## Calculated density of states near the Fermi level, change in volume per atom and distance to the site's neighbours for point defects in crystals that contain titanium

Using the unnamed code with HSE06, we calculated the density of states near the Fermi level, change in volume per atom and distance to the site's neighbours for 15 point defects in crystals that contain titanium. The table shows what came out.

```
crystal     crystal structure                      defect  DOS within 0.4 eV of the Fermi level (states/eV per atom)  change in volume (%)  mean distance to neighbours (Å)
Ti2Sn                P6_3/mmc  Zr-doped, cell of 36 atoms                                                        0.4                 0.902                            3.050
Ti3In3Ir2               P-62m  Sc-doped, cell of 24 atoms                                                        0.3                 1.308                            2.940
Ti                     P6/mmm  Bi-doped, cell of 36 atoms                                                        0.7                 1.386                            2.933
Ti2Rh                  I4/mmm   V-doped, cell of 27 atoms                                                        0.3                -0.793                            2.859
TiSe                NiAs type   I-doped, cell of 36 atoms                                                        0.5                 2.112                            2.814
TiPt8                  I4/mmm                    4.17% Au                                                        0.7                 0.591                            2.802
TiSi2                    Fddd                    12.5% Mg                                                        0.3                 1.777                            2.774
Ti10Si3Ge3              P-62m  Al-doped, cell of 32 atoms                                                        0.4                 0.804                            2.755
Ti5Si3               P6_3/mcm  Al-doped, cell of 48 atoms                                                        0.4                 0.544                            2.734
Ti2Pd                  I4/mmm                    11.1% Pt                                                        0.5                -0.097                            2.728
Ti5Ge3O              P6_3/mcm  Zr-doped, cell of 36 atoms                                                        0.4                 1.475                            2.683
Ti5Se4                   I4/m   P-doped, cell of 27 atoms                                                        0.6                -0.212                            2.501
Ti4Co7Ge6               Im-3m                    16.7% Sb                                                        0.6                 3.357                            2.493
TiS                 NiAs type   V-doped, cell of 36 atoms                                                        0.4                -0.567                            2.434
Ti2GaN               P6_3/mmc                       25% C                                                        0.3                 1.430                            2.077
```

We see no clear link between the change in volume per atom and the density of states near the Fermi level among these crystals. Of the crystals in the table, Ti4Co7Ge6 with 16.7% Sb has the largest change in volume per atom, at 3.357 %, and V-doped Ti2Rh has the smallest change in volume per atom, at -0.793 %.